Crystals of space group P6_3/mmc: density, lattice parameter a and density of states near the Fermi level

This section reports calculated values of the density, lattice parameter a and density of states near the Fermi level for 7 crystals of space group P6_3/mmc. All calculations were carried out in the unnamed code at the HSE12s level.

```
crystal  density (g/cm³)  a (Å)  DOS within 0.2 eV of the Fermi level (states/eV per atom)
SrZnSi              4.14  4.327                                                        0.1
BaZnSi              4.68  4.412                                                        0.1
SrPdAs              6.29  4.280                                                        0.4
SrPtAs              8.39  4.247                                                        0.6
LaZnSi              5.66  4.234                                                        0.6
SrIrAs              8.49  4.138                                                        0.7
SrRhAs              6.39  4.143                                                        0.8
```

The 3 crystals that contain zinc have a mean density of states near the Fermi level of 0.3 states/eV per atom, compared with 0.6 states/eV per atom for the remaining ones. In general, the lattice parameter a is smaller where the density of states near the Fermi level is higher. A counterexample is provided by SrRhAs and SrIrAs. The former has the higher density of states near the Fermi level, 0.8 states/eV per atom as opposed to 0.7 states/eV per atom, but the larger lattice parameter a, 4.143 Å as opposed to 4.138 Å.